# Computed values of maximum zone-centre phonon frequency without LO shift, minimum optical phonon frequency, band gap and bulk modulus for crystals that contain aluminium

The table below lists the maximum zone-centre phonon frequency without LO shift, minimum optical phonon frequency, band gap and bulk modulus of 9 crystals that contain aluminium, all calculated with LDA in CP2K 2026.2.

| crystal | max. phonon at Γ, no LO shift (cm⁻¹) | min. optical phonon at Γ (cm⁻¹) | band gap (eV) | bulk modulus (GPa) |
|---|---|---|---|---|
| Al2PN (P3m1) | 652 | 149.7 | 0.000 | 118.6 |
| AlNiCu (P3m1) | 362 | 113.5 | 0.000 | 167.7 |
| Al2InP2N (I-4m2) | 490 | 81.9 | 0.281 | 101.0 |
| Al4As3P (P3m1) | 437 | 60.0 | 1.617 | 77.7 |
| Al4SbAs3 (Amm2) | 381 | 56.3 | 0.890 | 68.6 |
| Al2GaInSb4 (Pmm2) | 324 | 43.8 | 0.481 | 53.8 |
| Al2GaInSb4 (P-4m2) | 332 | 41.2 | 0.504 | 53.9 |
| AlGaInSb3 (P3m1) | 321 | 34.3 | 0.000 | 52.0 |
| Al2Ge2Se5 (P-3m1) | 354 | −38.6 | 0.000 | 44.4 |

We looked for a connection between maximum zone-centre phonon frequency without LO shift and band gap in these data but found none that is clear. In the table of phonon frequencies, a negative entry is how an imaginary frequency is usually written. An imaginary frequency means that the structure is not stable in this form. Whether all of these crystals can be made is not something these calculations can answer. Some of them exist only on paper.